For 17 crystals of space group C2/m, density and mean nearest-neighbour distance were calculated with SevenNet-0+D3(BJ), using SevenNet 0.13.0. The results are tabulated below. Unlike the other columns, mean atomic mass is fixed by the formula.

| crystal | density (g/cm³) | mean nearest-neighbour distance (Å) | mean atomic mass (u) |
|---|---|---|---|
| Sb2Te3 | 6.793 | 2.92 | 125.3 |
| Sb2Te2O | 6.525 | 2.55 | 102.9 |
| SbBr3 | 4.521 | 2.83 | 90.4 |
| Na2CeYSe4 | 4.798 | 2.90 | 73.9 |
| MoSeS | 6.070 | 2.44 | 69.0 |
| Zr2PtSnS8 | 5.066 | 2.47 | 62.7 |
| CuCl2 | 3.465 | 2.28 | 44.8 |
| Sr2MgTeO6 | 5.586 | 2.07 | 42.3 |
| ZrHfTi2O8 | 5.845 | 1.99 | 41.1 |
| V4Ag2O11 | 4.725 | 1.80 | 35.0 |
| ScGaO3 | 4.535 | 1.90 | 32.5 |
| ScAl2Cu3O6 | 4.943 | 1.89 | 32.1 |
| ScAlGa2O6 | 4.986 | 1.86 | 30.7 |
| AlGaO3 | 4.811 | 1.86 | 28.9 |
| Mg2As2O7 | 3.902 | 1.77 | 28.2 |
| Mg5CdO6 | 4.555 | 2.11 | 27.5 |
| ScAl5N6 | 4.178 | 1.99 | 22.0 |

At the top of the mean nearest-neighbour distance range is Sb2Te3 with 2.92 Å. At the bottom is Mg2As2O7 with 1.77 Å. The table shows a tendency for mean nearest-neighbour distance to follow mean atomic mass. Crystals with a higher mean atomic mass mostly have a larger mean nearest-neighbour distance. V4Ag2O11 and Mg5CdO6 go against this tendency. V4Ag2O11 has the higher mean atomic mass (35.0 u against 27.5 u), yet its mean nearest-neighbour distance is smaller: 1.80 Å against 2.11 Å. Some of these crystals exist only on paper. The calculations do not show which of them can be made.